Exercise: density and effective hole mass for a set of crystals of space group I4mm

For this exercise, the density and effective hole mass of 7 crystals of space group I4mm were calculated with PBEsol, using VASP, and collected in the table below.

<table>
<tr><th>crystal</th><th>density (g/cm³)</th><th>hole mass (mₑ)</th></tr>
<tr><td>YAlInN3</td><td>6.27</td><td>0.301</td></tr>
<tr><td>HfTiPb2O6</td><td>9.34</td><td>0.505</td></tr>
<tr><td>HfSnPb3O7</td><td>9.70</td><td>0.792</td></tr>
<tr><td>CsRb3I2Br2</td><td>4.30</td><td>1.098</td></tr>
<tr><td>KMnTlF4</td><td>5.32</td><td>1.189</td></tr>
<tr><td>KNaNiF4</td><td>3.38</td><td>1.241</td></tr>
<tr><td>CaMnZnO4</td><td>4.96</td><td>2.147</td></tr>
</table>

Crystals with a higher density mostly had a smaller effective hole mass, though the tendency was not strict. For HfSnPb3O7 compared with YAlInN3, the tendency was reversed. The density was 9.70 g/cm³ against 6.27 g/cm³, while the effective hole mass was 0.792 mₑ against 0.301 mₑ, so HfSnPb3O7 had the higher density and still the larger effective hole mass.